Entries: 14 point defects in crystals that contain selenium. For each, maximum shift of a host atom and defect formation energy as calculated with PBEsol (unnamed code).

| crystal | crystal structure | defect | max. shift of a host atom (Å) | defect formation energy (eV) |
|---|---|---|---|---|
| Pb3SeS2 | C2/m | Se-on-S antisite (site 3 of 3), cell of 36 atoms | 0.06 | 0.056 |
| Be4CdSe2S3 | R3m | Se-on-S antisite (site 1 of 3), cell of 40 atoms | 0.09 | 0.475 |
| Zn3TeSeS | P3m1 | Zn vacancy (next to 1 S and 3 Se), cell of 35 atoms | 0.17 | 2.845 |
| ZrTaTe2Se2 | P2/m | Te-on-Ta antisite, cell of 24 atoms | 0.19 | 2.580 |
| Ge5SnSe6 | Pm | Ge vacancy (site 3 of 3), cell of 23 atoms | 0.23 | 0.542 |
| Pb4TeSe3 | Cmmm | Se-on-Pb antisite (next to 4 Se and 2 Te), cell of 32 atoms | 0.25 | 1.982 |
| Mo4Te4SeS3 | – | Mo vacancy (next to 2 S, 1 Se and 3 Te), sheet, cell of 35 atoms | 0.35 | 4.968 |
| Se | P3_121 | H interstitial, cell of 28 atoms | 0.39 | 0.982 |
| Sn4Pb2Se3S3 | Pm | Se vacancy (site 3 of 3), cell of 23 atoms | 0.42 | 2.280 |
| ZnCd4Te4Se | I-4m2 | Te-on-Cd antisite (next to 2 Se and 2 Te), cell of 30 atoms | 0.44 | 2.606 |
| Mo4Te6SeS | – | Te-on-Mo antisite (next to 2 Mo, 1 Se and 5 Te), sheet, cell of 24 atoms | 0.75 | 2.805 |
| GaCuHg2Se4 | I-42m | Se vacancy, cell of 31 atoms | 0.81 | 2.055 |
| MnSe | Immm | N interstitial, +2% biaxial strain in the (11-20) plane, cell of 37 atoms | 0.86 | 1.228 |
| CdCu2SnSe4 | I-42m | Se vacancy, cell of 31 atoms | 1.06 | 1.649 |

Of all entries, the Se vacancy in CdCu2SnSe4 has the largest maximum shift of a host atom and the Se-on-S antisite in Pb3SeS2 the smallest (1.06 Å and 0.06 Å). Defect formation energy and maximum shift of a host atom show no consistent trend here. Defect formation energy is almost the same for the Zn vacancy in Zn3TeSeS and the Te-on-Mo antisite in Mo4Te6SeS, 2.845 eV and 2.805 eV. Maximum shift of a host atom differs clearly: 0.17 Å and 0.75 Å. The defects are neutral. Their energies refer to atoms exchanged with the pure elements.